## Calculated defect formation energy and outward shift of the neighbours of point defects in crystals that contain gold

This table collects defect formation energy and outward shift of the neighbours for 9 point defects in crystals that contain gold, all obtained from PET-OMat-S calculations in UPET.

```
crystal   crystal structure                                                                        defect  defect formation energy (eV)  mean outward shift of neighbours (Å)
ThAl2Au2             P4/nmm                                                  Th vacancy, cell of 29 atoms                         3.536                                  0.00
Sc3AuRu2             P4/mmm                                   Sc vacancy (13-fold site), cell of 23 atoms                         3.432                                 −0.03
AuSb2                  Pa-3                                                  Sb vacancy, cell of 23 atoms                         0.835                                 −0.09
Ag5Au3                P-6m2                                    Ag vacancy (site 1 of 3), cell of 23 atoms                         0.711                                 −0.03
AgAu3            Cu3Au type                                                  Au vacancy, cell of 31 atoms                         0.527                                 −0.05
CoAuSi2              Pmn2_1                                           Si-on-Au antisite, cell of 32 atoms                         0.403                                 −0.13
AuSn                   Cmcm       Au vacancy, −1.5% biaxial strain in the (11-20) plane, cell of 31 atoms                         0.184                                 −0.13
Au2BrCl              I4_1md  Cl-on-Br antisite, −2.4% biaxial strain in the (001) plane, cell of 32 atoms                        −0.278                                 −0.05
Li3Au                 Fm-3m                   Au-on-Li antisite (next to 4 Au and 4 Li), cell of 32 atoms                        −1.163                                  0.03
```

The defect formation energy ranges from −1.163 eV for the Au-on-Li antisite in Li3Au to 3.536 eV for the Th vacancy in ThAl2Au2. For these crystals, the outward shift of the neighbours is not a useful indicator of the defect formation energy. The energies given are for neutral defects. Atoms added or removed are exchanged with the pure elements.